Here we have 15 crystals of space group P6_3/mmc, and for each one the table lists the net spin moment per atom and volume per atom, all calculated with r2SCAN in the unnamed plane-wave code.

| crystal | net moment per atom (μB) | volume per atom (Å³) |
|---|---|---|
| InNi3 | 0.2 | 12.67 |
| Rb3Cr2Cl9 | 0.4 | 27.14 |
| Nb4VSe8 | 0.1 | 20.77 |
| MnAgO2 | 1.0 | 12.39 |
| Fe3As | 2.0 | 12.63 |
| RbNiCl3 | 0.4 | 24.91 |
| ThCoAu | 0.3 | 21.30 |
| CsNiCl3 | 0.4 | 26.88 |
| RbCuCl3 | 0.2 | 24.66 |
| Rb3Mo2Cl9 | 0.3 | 27.76 |
| Ba2Mn2Bi2O | 1.4 | 29.19 |
| BaVS3 | 0.2 | 22.41 |
| MnNiSn | 1.3 | 15.28 |
| Fe3Ge | 1.9 | 12.26 |
| RbCoCl3 | 0.6 | 25.45 |

There is no obvious connection in this table between the net spin moment per atom of a crystal and its volume per atom. Averaging the net spin moment per atom over the 3 crystals that contain manganese gives 1.2 μB. Over the others it gives 0.6 μB. If we look down the net spin moment per atom column, Fe3As has the largest net spin moment per atom, 2.0 μB, while Nb4VSe8 has the smallest net spin moment per atom, 0.1 μB.